Maximum gap near the Fermi level, maximum shift of a host atom, outward shift of the neighbours and defect formation energy, computed for point defects in crystals that contain silver

We calculated maximum gap near the Fermi level, maximum shift of a host atom, outward shift of the neighbours and defect formation energy for 8 point defects in crystals that contain silver with r2SCAN+D3(BJ)-ATM, using the unnamed plane-wave code, and put the results in the table below.

\begin{tabular}{lrrrrrr}
\hline
crystal & crystal structure & defect & max. gap near the Fermi level (eV) & max. shift of a host atom (Å) & mean outward shift of neighbours (Å) & defect formation energy (eV) \\
\hline
AgCNO & Cmcm & N vacancy, cell of 31 atoms & 1.78 & 1.6 & -0.6 & -0.770 \\
Ga2Ag2Te3S & C2 & S-on-Te antisite (site 1 of 2), cell of 32 atoms & 0.93 & 0.3 & -0.2 & -0.457 \\
In5AgSe4S4 & P-42m & S-on-Se antisite, cell of 28 atoms & 0.67 & 0.1 & 0.0 & -0.181 \\
CuAgBr2 & P-4m2 & Ag-on-Cu antisite, cell of 32 atoms & 0.79 & 0.2 & 0.2 & -0.158 \\
InAgGeSe4 & I-4 & Ag vacancy, cell of 34 atoms & 1.46 & 0.2 & -0.2 & 1.305 \\
SrAgBiSe3 & P2\_1/m & Se vacancy (next to 1 Ag, 2 Bi and 3 Sr), cell of 23 atoms & 1.37 & 0.6 & -0.1 & 2.186 \\
In2CuAgS4 & P-4m2 & In vacancy, cell of 31 atoms & 0.67 & 0.3 & -0.2 & 3.908 \\
ScZrAgSe4 & Imma & Sc vacancy, cell of 27 atoms & 0.58 & 0.2 & 0.0 & 7.331 \\
\hline
\end{tabular}

The largest outward shift of the neighbours in the table belongs to the Ag-on-Cu antisite in CuAgBr2, at 0.2 Å, and the smallest to the N vacancy in AgCNO, at -0.6 Å. Outward shift of the neighbours and maximum shift of a host atom mostly pull in opposite directions in this table. The Se vacancy in SrAgBiSe3 and the Ag vacancy in InAgGeSe4 don't follow the trend. The outward shift of the neighbours of the Se vacancy in SrAgBiSe3 is -0.1 Å, that of the Ag vacancy in InAgGeSe4 -0.2 Å, yet the Se vacancy in SrAgBiSe3 has the larger maximum shift of a host atom: 0.6 Å against 0.2 Å. The defects here are neutral, and their energies are for atoms exchanged with the pure elements.